# Films that contain tin: calculated ionisation energy, minimum direct gap and surface energy relative to the bulk and H2

We begin with a table of 13 films that contain tin. It shows the ionisation energy, minimum direct gap and surface energy relative to the bulk and H2 of each crystal, calculated in the unnamed code with PBEsol.

```json
[
  {"crystal": "Ge2SnC3(010)", "crystal structure": "Imm2", "film": "15.0 Å, H-capped", "ionisation energy (eV)": 4.236, "minimum direct gap (eV)": 1.605, "surface energy against bulk and H2 (J/m²)": -0.276},
  {"crystal": "Ge3Sn(10-10)", "crystal structure": "P-3m1", "film": "10.8 Å, H-capped", "ionisation energy (eV)": 4.250, "minimum direct gap (eV)": 0.241, "surface energy against bulk and H2 (J/m²)": 0.295},
  {"crystal": "Si2Sn(101)", "crystal structure": "I4_1/amd", "film": "8.0 Å, H-capped", "ionisation energy (eV)": 4.437, "minimum direct gap (eV)": 0.794, "surface energy against bulk and H2 (J/m²)": 0.216},
  {"crystal": "SiSn(010)", "crystal structure": "Cm", "film": "8.4 Å, H-capped", "ionisation energy (eV)": 4.551, "minimum direct gap (eV)": 0.923, "surface energy against bulk and H2 (J/m²)": 0.229},
  {"crystal": "SiGe3Sn2(11-20)", "crystal structure": "P3m1", "film": "6.3 Å, H-capped", "ionisation energy (eV)": 4.645, "minimum direct gap (eV)": 1.361, "surface energy against bulk and H2 (J/m²)": 0.291},
  {"crystal": "SiGe2Sn(100)", "crystal structure": "Pmn2_1", "film": "6.2 Å, H-capped", "ionisation energy (eV)": 4.659, "minimum direct gap (eV)": 1.338, "surface energy against bulk and H2 (J/m²)": 0.298},
  {"crystal": "SiGeSn2(11-20)", "crystal structure": "R3m", "film": "6.4 Å, H-capped", "ionisation energy (eV)": 4.723, "minimum direct gap (eV)": 1.227, "surface energy against bulk and H2 (J/m²)": 0.179},
  {"crystal": "Si3Sn(11-20)", "crystal structure": "P3m1", "film": "8.0 Å, H-capped", "ionisation energy (eV)": 4.751, "minimum direct gap (eV)": 1.862, "surface energy against bulk and H2 (J/m²)": 0.133},
  {"crystal": "Ge2Sn(11-20)", "crystal structure": "P3m1", "film": "4.2 Å, H-capped", "ionisation energy (eV)": 4.887, "minimum direct gap (eV)": 1.915, "surface energy against bulk and H2 (J/m²)": 0.345},
  {"crystal": "GeSn(11-20)", "crystal structure": "P3m1", "film": "4.3 Å, H-capped", "ionisation energy (eV)": 4.918, "minimum direct gap (eV)": 1.753, "surface energy against bulk and H2 (J/m²)": 0.328},
  {"crystal": "SiGeSn(11-20)", "crystal structure": "P3m1", "film": "4.2 Å, H-capped", "ionisation energy (eV)": 4.944, "minimum direct gap (eV)": 1.930, "surface energy against bulk and H2 (J/m²)": 0.263},
  {"crystal": "Si2Ge3Sn(11-20)", "crystal structure": "P3m1", "film": "4.0 Å, H-capped", "ionisation energy (eV)": 4.952, "minimum direct gap (eV)": 1.984, "surface energy against bulk and H2 (J/m²)": 0.231},
  {"crystal": "Si2GeSn(11-20)", "crystal structure": "P3m1", "film": "4.1 Å, H-capped", "ionisation energy (eV)": 5.443, "minimum direct gap (eV)": 2.975, "surface energy against bulk and H2 (J/m²)": 0.221}
]
```

We find no clear connection between ionisation energy and surface energy relative to the bulk and H2 among these crystals. The surface energy relative to the bulk and H2 ranges from -0.276 J/m² for Ge2SnC3(010) to 0.345 J/m² for Ge2Sn(11-20).